A survey of work function, surface energy and net spin moment per atom in films with (001) faces

Using GPAW with PBE, the work function, surface energy and net spin moment per atom were calculated for 6 films with (001) faces, and the results are gathered in the table.

```
crystal     crystal structure    film  work function (eV)  surface energy (J/m²)  net moment per atom (μB)
Co2Cu(001)               C2/m  11.3 Å                 4.5                  1.815                     1.138
CrTe(001)           rock salt   8.6 Å                 3.9                  0.311                     1.999
Co(001)                 Fd-3m   7.6 Å                 3.5                  3.179                     1.781
Fe(001)                 Fd-3m   4.4 Å                 4.0                  2.586                     2.751
MnS2(001)                Pa-3   8.3 Å                 4.8                  0.775                     0.755
MnP(001)                 Pnma  11.7 Å                 4.9                  1.949                     0.850
```

There is a general trend for the net spin moment per atom to be smaller where the work function is larger. Fe(001) does not fit this tendency: its work function is larger than that of Co(001) (4.0 eV against 3.5 eV), yet its net spin moment per atom is larger (2.751 μB against 1.781 μB). The largest work function in the table belongs to MnP(001) (4.9 eV), and the smallest to Co(001) (3.5 eV).